### Calculated values of minimum direct gaps for a set of crystals that contain indium

This table collects 10 crystals that contain indium. Their minimum direct gaps were calculated with VASP 6.6.1 at the LAK level. The geometries going into these calculations come from a prior relaxation with PBEsol. Unlike the other columns, the mean atomic mass is worked out from the formula alone.

| crystal | mean atomic mass (u) | minimum direct gap (eV) |
|---|---|---|
| YGa2InO6 (P-3m1) | 43.92 | 3.078 |
| AlGaInAs3 (P3m1) | 72.72 | 1.009 |
| GaIn4SbAs4 (R3m) | 95.05 | 0.484 |
| AlIn4Sb3As2 (R3m) | 100.14 | 0.158 |
| Al3GaInAs5 (Imm2) | 64.01 | 1.835 |
| In3Sb2As (I-4m2) | 110.48 | 0.270 |
| AlInO3 (R3c) | 37.96 | 3.383 |
| Al2In4Sb3As3 (P3m1) | 91.94 | 0.231 |
| YAlInN3 (Amm2) | 45.45 | 0.669 |
| GaIn3P4 (R3m) | 67.26 | 1.384 |

Looking at minimum direct gap and mean atomic mass side by side, most crystals with a larger minimum direct gap show a lower mean atomic mass. An example that goes the other way: the minimum direct gap of GaIn3P4 (1.384 eV) is larger than that of YAlInN3 (0.669 eV), and still GaIn3P4 has a higher mean atomic mass, 67.26 u compared with 45.45 u. Of the crystals in the table, 4 contain antimony. Their mean minimum direct gap is 0.286 eV, while the rest average 1.893 eV.